Worked example on crystals that contain titanium: density, volume per atom and minimum direct gap

The values in the table were not taken from experiment but calculated with optB88-vdW in SIESTA 5.4.2: they gave the density, volume per atom and minimum direct gap of 12 crystals that contain titanium. Only the mean atomic mass was independent of the calculations, being fixed by the formula of each crystal.

```
crystal             density (g/cm³)  mean atomic mass (u)  volume per atom (Å³)  minimum direct gap (eV)
Zr2TiO6 (C222)                  2.6                  36.3                 23.39                     4.21
Sr2ZrTiO6 (P4/mcc)              5.2                  41.0                 13.17                     2.58
ZrHfTi2O8 (I-4)                 6.3                  41.1                 10.88                     3.25
CdTiO3 (R-3)                    5.7                  41.7                 12.14                     3.05
TiWO5 (I4mm)                    4.2                  44.5                 17.63                     0.70
HfTiO4 (C2)                     6.2                  48.4                 12.97                     2.85
Sr2HfTiO6 (C2/m)                6.4                  49.8                 12.99                     2.69
Sr2HfTiO6 (P4/mmm)              6.3                  49.8                 13.18                     2.16
Ba2ZrTiO6 (P4/mmm)              6.0                  51.0                 14.02                     2.30
Ba2ZrTiO6 (Fm-3m)               6.1                  51.0                 13.93                     2.31
ZrTiI2N2 (Pmm2)                 5.1                  70.2                 22.96                     0.44
TiTl2As2S6 (P-3)                4.8                  72.6                 25.25                     1.13
```

- Of all entries, TiTl2As2S6 had the largest volume per atom (25.25 Å³) and ZrHfTi2O8 the smallest volume per atom (10.88 Å³).
- On the whole, the volume per atom was smaller where the density was higher.
- One exception was Sr2HfTiO6 (P4/mmm). Its density of 6.3 g/cm³ was higher than the 5.7 g/cm³ of CdTiO3, but its volume per atom of 13.18 Å³ was larger than the 12.14 Å³ of CdTiO3.
- The larger volume per atom of Sr2HfTiO6 (P4/mmm) would have lowered its density, yet it was denser than CdTiO3. This was because the atoms of Sr2HfTiO6 (P4/mmm) were heavier on average, at 49.8 u against 41.7 u. Mean atomic mass divided by volume per atom gives the density, so the mass difference decided it.
- We split the table into the 4 crystals that contain hafnium and the others. The mean volume per atom was 12.51 Å³ for the first group and 17.81 Å³ for the second.
- For Sr2ZrTiO6 and ZrTiI2N2, the density hardly differed (5.2 g/cm³ against 5.1 g/cm³), yet the volume per atom was 13.17 Å³ for the first and 22.96 Å³ for the second.